The following table gives the Poisson's ratio, longitudinal speed of sound and elastic constant C13 of 11 crystals of three elements, as calculated with AM05 in SIESTA.

| crystal | structure | Poisson's ratio | longitudinal speed of sound (km/s) | C13 (GPa) |
|---|---|---|---|---|
| GaBP2 | P-4m2 | 0.2058 | 7.776 | 70.4 |
| Zr2BC | R-3m | 0.2541 | 7.515 | 134.9 |
| AlInO3 | R3m | 0.2985 | 7.269 | 121.8 |
| MgSnN2 | R3m | 0.3030 | 6.086 | 53.8 |
| SrCu2S2 | I4/mmm | 0.3179 | 4.782 | 51.6 |
| Zn6Se5S | P3m1 | 0.3422 | 4.526 | 47.9 |
| Cd2NF | R-3m | 0.3487 | 4.359 | 70.5 |
| MgHgS2 | R3m | 0.3618 | 3.978 | 37.4 |
| InCuO2 | R-3m | 0.3865 | 5.187 | 102.9 |
| Hg4Se3S | P3m1 | 0.3904 | 3.013 | 39.9 |
| Hg2SeS | P-4m2 | 0.4158 | 3.161 | 61.3 |

The elastic constant C13 was highest for Zr2BC, at 134.9 GPa, and lowest for MgHgS2, at 37.4 GPa. Crystals with a higher longitudinal speed of sound generally also had a higher elastic constant C13. A comparison of MgSnN2 and Cd2NF gave a contrary result: MgSnN2 had a higher longitudinal speed of sound (6.086 km/s, against 4.359 km/s for Cd2NF), but its elastic constant C13 was lower (53.8 GPa, against 70.5 GPa). Another exception involved Zn6Se5S and Hg2SeS. Although Zn6Se5S had the higher longitudinal speed of sound, at 4.526 km/s against 3.161 km/s for Hg2SeS, its elastic constant C13 of 47.9 GPa was lower than the 61.3 GPa found for Hg2SeS. Separating the 5 crystals that contain sulfur from the others gave a mean elastic constant C13 of 47.6 GPa for the former and 92.4 GPa for the latter.